### Computed values of mean nearest-neighbour distance, elastic constant C12, maximum zone-centre phonon frequency without LO shift and shear modulus for crystals of two elements

The table below lists the mean nearest-neighbour distance, elastic constant C12, maximum zone-centre phonon frequency without LO shift and shear modulus of 13 crystals of two elements, all of which were calculated with EAM in LAMMPS.

| crystal | mean nearest-neighbour distance (Å) | C12 (GPa) | max. phonon at Γ, no LO shift (cm⁻¹) | shear modulus (GPa) |
|---|---|---|---|---|
| CoW15 (Pm-3m) | 2.7191 | 194 | 240.60 | 147.79 |
| W4Mo3 (I4/mmm) | 2.7406 | 195 | 242.28 | 140.18 |
| NiW3 (Fm-3m) | 2.6969 | 172 | 208.50 | 116.93 |
| Fe7W (Im-3m) | 2.5042 | 167 | 324.38 | 93.14 |
| Fe5Mo3 (Im-3m) | 2.5736 | 159 | 300.11 | 89.26 |
| FePt5 (P-3m1) | 2.6657 | 224 | 236.85 | 65.50 |
| CoCu3 (Cu3Au type) | 2.5438 | 110 | 289.29 | 55.78 |
| Co2Au3 (R-3m) | 2.6716 | 149 | 215.21 | 43.94 |
| CuAg3 (I4/mmm) | 2.8292 | 109 | 187.13 | 35.79 |
| Cu3Pd (Cu3Au type) | 2.6166 | 115 | 251.55 | 31.62 |
| Cu3Ag2 (R-3m) | 2.6193 | 86 | 243.07 | 30.98 |
| AgAu4 (R-3m) | 2.8655 | 132 | 141.35 | 29.66 |
| Cu5Ag (P4/mmm) | 2.5717 | 69 | 250.29 | 28.56 |

The maximum zone-centre phonon frequency without LO shift and the mean nearest-neighbour distance appear to be inversely linked, since a higher maximum zone-centre phonon frequency without LO shift generally comes with a smaller mean nearest-neighbour distance in this set. Not all crystals fit this pattern, as the case of W4Mo3 and Co2Au3 shows: the maximum zone-centre phonon frequency without LO shift of W4Mo3 is higher (242.28 cm⁻¹ against 215.21 cm⁻¹), while its mean nearest-neighbour distance is larger (2.7406 Å against 2.6716 Å). Among the 3 crystals that contain iron, the maximum zone-centre phonon frequency without LO shift averages 287.11 cm⁻¹, whereas the other crystals average 226.93 cm⁻¹. The maximum zone-centre phonon frequency without LO shift ranges from 141.35 cm⁻¹ for AgAu4, which has the lowest maximum zone-centre phonon frequency without LO shift, up to 324.38 cm⁻¹ for Fe7W, which has the highest maximum zone-centre phonon frequency without LO shift.